**Calculated work function and density of states near the Fermi level of films with (111) faces that contain gold**

These are my PBE results from GPAW for 9 films with (111) faces that contain gold, listing the work function and density of states near the Fermi level of each. The structures were relaxed beforehand with PBEsol, not with the method used for these values.

| crystal | crystal structure | film | work function (eV) | DOS within 0.2 eV of the Fermi level (states/eV per atom) |
|---|---|---|---|---|
| Au(111) | – | 12 Å, Au at the surface | 5.1 | 0.30 |
| Au2Ru3(111) | – | 11 Å, Au at the surface | 4.9 | 0.80 |
| Fe6AuPt(111) | – | 8 Å, Au at the surface | 4.9 | 1.09 |
| Ni2Au3(111) | – | 12 Å, Ni at the surface | 4.8 | 1.44 |
| Ag2Au(111) | – | 7 Å, Ag at the surface | 4.6 | 0.31 |
| Ag2Au3(111) | – | 12 Å, Ag at the surface | 4.6 | 0.29 |
| Ta6Au(111) | – | 13 Å, Au at the surface | 4.6 | 1.19 |
| Cu3Au(111) | Cu3Au type | 6.4 Å | 4.5 | 0.43 |
| Ga2Au(111) | antifluorite | 14.1 Å | 4.3 | 0.37 |

Of all the entries, Ni2Au3(111) comes out with the highest density of states near the Fermi level (1.44 states/eV per atom), while the lowest density of states near the Fermi level belongs to Ag2Au3(111) (0.29 states/eV per atom). I can't see any clear relation between the density of states near the Fermi level and the work function in this table.